**A look at mean nearest-neighbour distance and work function in films with (100) faces**

For 10 films with (100) faces, the mean nearest-neighbour distance and work function shown below come from calculations with PBE, run in SIESTA.

```
crystal             crystal structure                     film  mean nearest-neighbour distance (Å)  work function (eV)
RbHg2(100)                       Imma                    5.3 Å                               3.2201                 1.7
Li10Cd5Cu2Ag3(100)                  –  11 Å, Cu at the surface                               2.7193                 3.3
LaNi2Si2(100)                       –   8 Å, La at the surface                               2.4352                 3.5
LiCu3(100)                     I4/mmm                    9.1 Å                               2.5085                 3.6
SrPd2As2(100)                  I4/mmm                    4.4 Å                               2.6165                 3.7
TiGa3(100)                          –   8 Å, Ga at the surface                               2.7219                 4.2
NiIrSi2(100)                   Pmn2_1                    5.2 Å                               2.3201                 4.6
Pd3Pt3Te2S4(100)                    –   9 Å, Te at the surface                               2.3792                 4.8
TiNbO4(100)                      Cmmm                    9.9 Å                               1.9383                 4.8
Ni2PI(100)                     Pmn2_1                    3.5 Å                               2.2005                 4.8
```

By and large, the larger the work function, the smaller the mean nearest-neighbour distance. TiGa3(100) and LaNi2Si2(100) go against this tendency. TiGa3(100) has the larger work function (4.2 eV against 3.5 eV), yet its mean nearest-neighbour distance is larger than that of LaNi2Si2(100): 2.7219 Å compared with 2.4352 Å.